This table collects calculated formation energy, mean nearest-neighbour distance and minimum optical phonon frequency for 7 crystals of three elements, obtained with RPBE+D3 in VASP 6.6.1. Unlike the other columns, the mean atomic mass is not calculated but taken from the formula.

| crystal | mean atomic mass (u) | formation energy (eV/atom) | mean nearest-neighbour distance (Å) | min. optical phonon at Γ (cm⁻¹) |
|---|---|---|---|---|
| InB3Sb4 (P-43m) | 79.3 | 0.49 | 2.413 | 68.72 |
| B2SbAs (P-4m2) | 54.6 | 0.21 | 2.157 | 153.13 |
| InB3P4 (P-43m) | 33.9 | 0.01 | 2.101 | 133.13 |
| In2SbAs (P-4m2) | 106.6 | -0.17 | 2.738 | 40.91 |
| Ga2SbAs (P-4m2) | 84.0 | -0.24 | 2.553 | 58.42 |
| Al2SbAs (P-4m2) | 62.7 | -0.29 | 2.546 | 78.36 |
| Al4SbAs3 (P3m1) | 56.8 | -0.37 | 2.498 | 45.70 |

In general, the mean nearest-neighbour distance is smaller where the minimum optical phonon frequency is higher. B2SbAs and InB3P4 are one exception to this tendency: B2SbAs has the higher minimum optical phonon frequency (153.13 cm⁻¹ against 133.13 cm⁻¹), yet its mean nearest-neighbour distance is larger (2.157 Å against 2.101 Å).